**Data on crystals that contain tellurium: formation energy and mean nearest-neighbour distance**

Each of the 9 crystals that contain tellurium below appears with its formation energy and mean nearest-neighbour distance, computed with revPBE in SIESTA.

```
crystal            formation energy (eV/atom)  mean nearest-neighbour distance (Å)
Zn3Cd2Te3Se2 (Cm)                       −0.49                               2.6102
Al4TeSe2S (Cm)                          −0.45                               2.5339
CdPbTe2 (R-3m)                          −0.36                               3.1662
KAlTeS (Pmm2)                           −0.93                               2.6228
Cd2TeSe (P3m1)                          −0.54                               2.7770
Cd5Te4Se (C2/m)                         −0.31                               2.9621
Sn5Te4Se (C2/m)                         −0.34                               3.1643
Cd2Hg3Te3Se2 (Cm)                       −0.40                               2.7597
Zn6TeS5 (P3m1)                          −0.69                               2.4173
```

Crystals with a higher formation energy mostly have a larger mean nearest-neighbour distance as well. This does not hold for Al4TeSe2S and KAlTeS. The formation energy of Al4TeSe2S is higher (−0.45 eV/atom against −0.93 eV/atom), while its mean nearest-neighbour distance is smaller (2.5339 Å against 2.6228 Å). At 3.1662 Å, the mean nearest-neighbour distance of CdPbTe2 is the largest in the table, while Zn6TeS5 has the smallest, 2.4173 Å.